Results for crystals that contain nitrogen: elastic constant C33 and transverse speed of sound

Computed values of the elastic constant C33 and transverse speed of sound are given for 11 crystals that contain nitrogen. We used r2SCAN within the unnamed code. The calculations do not produce the mean atomic mass. We obtain it from the formula of each crystal.

```
crystal               C33 (GPa)  mean atomic mass (u)  transverse speed of sound (km/s)
WN (NiAs type)           499.16                  98.9                              2.72
TaW2N3 (R32)             754.56                  98.4                              3.56
Hf2TaC2N (P3m1)          507.97                  96.0                              3.74
Lu2Si3N4O3 (P-42_1m)     308.95                  44.9                              3.96
TaMo2N3 (P-62m)          788.13                  69.1                              4.10
Zr2HfN3 (I4/mmm)         541.30                  67.2                              4.11
Mn2N (P-31m)             380.79                  41.3                              4.16
WN2 (P-6m2)             1034.26                  70.6                              4.43
TaNb2N3 (R32)            828.22                  68.1                              4.79
MgSiN2 (P3m1)            336.50                  20.1                              5.43
Ti3NbN4 (P4/mmm)         656.32                  36.6                              5.45
```

Among these crystals, the transverse speed of sound is highest for Ti3NbN4 (5.45 km/s). It is lowest for WN (2.72 km/s). We observe an inverse trend between the transverse speed of sound and the mean atomic mass. Exceptions may occur. WN2 and Lu2Si3N4O3 run against this trend. WN2 has the higher transverse speed of sound (4.43 km/s against 3.96 km/s). Yet its mean atomic mass is higher (70.6 u against 44.9 u). The trend likewise fails for TaNb2N3 and Mn2N. With 4.79 km/s against 4.16 km/s, TaNb2N3 has the higher transverse speed of sound. The mean atomic mass of TaNb2N3 (68.1 u) is still higher than that of Mn2N (41.3 u). The 3 crystals that contain tungsten have a mean transverse speed of sound of 3.57 km/s. The remaining crystals average 4.47 km/s.